**Densities of states near the Fermi level across crystals of space group Pnma**

I ran r2SCAN calculations in the unnamed code on 7 crystals of space group Pnma, and the table below collects their densities of states near the Fermi level. All calculations start from structures relaxed with PBEsol. The mean atomic mass needs no calculation. It is fixed by the formula.

| crystal | mean atomic mass (u) | DOS within 0.2 eV of the Fermi level (states/eV per atom) |
|---|---|---|
| TiSi | 38.0 | 0.265 |
| NiGe | 65.7 | 0.257 |
| MnP | 43.0 | 0.433 |
| TiSe | 63.4 | 0.491 |
| YNi | 73.8 | 0.684 |
| FeP | 43.4 | 0.270 |
| PtSi | 111.6 | 0.217 |

The density of states near the Fermi level is highest for YNi and lowest for PtSi, at 0.684 states/eV per atom and 0.217 states/eV per atom respectively. Across this table, knowing the mean atomic mass says little about the density of states near the Fermi level.